Listed here are 10 point defects in crystals that contain molybdenum, each with its maximum gap near the Fermi level and defect formation energy as calculated in Quantum ESPRESSO at the rev-vdW-DF2 level.

\begin{tabular}{lrrrr}
\hline
crystal & crystal structure & defect & max. gap near the Fermi level (eV) & defect formation energy (eV) \\
\hline
WMoTe4 & P-6m2 & Mo-on-Te antisite (next to 3 Mo), cell of 24 atoms & 0.211 & 4.058 \\
WMoTe2Se2 & P3m1 & H interstitial, cell of 25 atoms & 0.339 & 0.840 \\
Mo2Te3Se & P3m1 & Mo-on-Te antisite (site 3 of 3), cell of 24 atoms & 0.285 & 3.957 \\
MoTeSe & P-6m2 & Te vacancy, cell of 23 atoms & 0.211 & 2.195 \\
W2Mo2Te5S3 & Pm & Te-on-S antisite (site 2 of 3), cell of 24 atoms & 0.408 & 1.234 \\
MoS2 & R3m & Mo vacancy, −1\% biaxial strain in the (0001) plane, cell of 35 atoms & 0.577 & 7.034 \\
WMo3Te8 & Pmm2 & H interstitial, cell of 25 atoms & 0.405 & 0.558 \\
W3MoSe8 & Pmm2 & Se vacancy (site 2 of 4), cell of 23 atoms & 0.586 & 3.119 \\
MoSeS & P6\_3mc & Se vacancy, cell of 23 atoms & 0.204 & 2.808 \\
WMoTeSe3 & P3m1 & Se-on-Te antisite (next to 3 W), cell of 36 atoms & 0.408 & -0.971 \\
\hline
\end{tabular}

Of all the crystals in the table, the Se vacancy in W3MoSe8 has the largest maximum gap near the Fermi level at 0.586 eV, while the Se vacancy in MoSeS has the smallest at 0.204 eV. We could not find any clear connection between the defect formation energy and the maximum gap near the Fermi level in these crystals. For the 7 crystals that contain tellurium, the maximum gap near the Fermi level averages 0.324 eV, whereas the other crystals come to 0.456 eV on average.

The defect energies are for neutral defects, with the atoms exchanged with the pure elements.